# Summary of density and mean nearest-neighbour distance for crystals of space group Fm-3m that contain fluorine

For 13 crystals of space group Fm-3m that contain fluorine, the density and mean nearest-neighbour distance were calculated with SevenNet-0 in SevenNet. The results are given in the following table. Unlike the other columns, the mean atomic mass derives from the chemical formula alone.

\begin{tabular}{lrrr}
\hline
crystal & density (g/cm³) & mean nearest-neighbour distance (Å) & mean atomic mass (u) \\
\hline
K2SiF6 & 2.6 & 1.9912 & 24.5 \\
K3CeF6 & 2.7 & 2.5365 & 37.1 \\
K3CoF6 & 2.9 & 2.1833 & 29.0 \\
ZrMnF6 & 3.0 & 2.0533 & 32.5 \\
Na3CeF6 & 3.0 & 2.4186 & 32.3 \\
Na3CoF6 & 3.1 & 2.0852 & 24.2 \\
ZrNiF6 & 3.3 & 2.0318 & 33.0 \\
Rb3CeF6 & 3.5 & 2.5732 & 51.1 \\
Rb2ScInF6 & 3.6 & 2.3508 & 44.5 \\
Cs3CeF6 & 4.0 & 2.6152 & 65.3 \\
ZrTaF6 & 4.2 & 2.1023 & 48.3 \\
Cs3YbF6 & 4.7 & 2.5258 & 68.6 \\
LaF3 & 6.5 & 2.5374 & 49.0 \\
\hline
\end{tabular}

The density ranges from 2.6 g/cm³ for K2SiF6 to 6.5 g/cm³ for LaF3. In general, crystals with a higher density also have a higher mean atomic mass, although the relation is not strict. One exception is Na3CoF6, compared with K3CeF6. Although the density of Na3CoF6 is higher (3.1 g/cm³ against 2.7 g/cm³), its mean atomic mass (24.2 u) is lower than that of K3CeF6 (37.1 u). Density is mean atomic mass over volume per atom, so K3CeF6 can be less dense than Na3CoF6 while having heavier atoms. Its volume per atom of 22.5 Å³, against 13.1 Å³ for Na3CoF6, explains the difference. A further exception concerns ZrTaF6 and Rb3CeF6: ZrTaF6 has the higher density (4.2 g/cm³ against 3.5 g/cm³), yet its mean atomic mass (48.3 u) is lower than that of Rb3CeF6 (51.1 u). The lower density of Rb3CeF6 relative to ZrTaF6, despite its heavier atoms, is explained by volume. Each atom of Rb3CeF6 occupies 24.4 Å³, compared with 19.0 Å³ in ZrTaF6. For the 3 crystals in the table that contain potassium, the mean density amounts to 2.7 g/cm³. The remaining crystals average 3.9 g/cm³.